This data set lists the electronic permittivity, effective electron mass, birefringence and static permittivity of 6 crystals that contain selenium. All values were calculated with r2SCAN in the unnamed plane-wave code.

```
crystal,structure,electronic relative permittivity,electron mass (mₑ),"birefringence, extraordinary less ordinary index",static relative permittivity
BaYSe2F,P4/mmm,5.0,0.35,-0.3166,26.5
Sr2Li2SeSF2,P4mm,3.6,0.52,-0.0967,10.0
AlAgSiSe4,I-4,6.2,0.23,-0.0467,8.5
Mg4BeSe5,I-4,4.5,0.21,0.0021,7.1
Mg4CdSe2S3,R3m,4.3,0.26,-0.0019,7.0
LiTaCu2Se4,P-42m,5.2,0.97,-0.3955,5.7
```

Across the set, effective electron mass ranges from 0.21 mₑ for Mg4BeSe5 to 0.97 mₑ for LiTaCu2Se4. There is a broad tendency for a larger effective electron mass to go with a lower birefringence. Sr2Li2SeSF2 and BaYSe2F go against this tendency. The effective electron mass of Sr2Li2SeSF2 is larger (0.52 mₑ compared with 0.35 mₑ), but its birefringence, at -0.0967, is higher than the -0.3166 of BaYSe2F.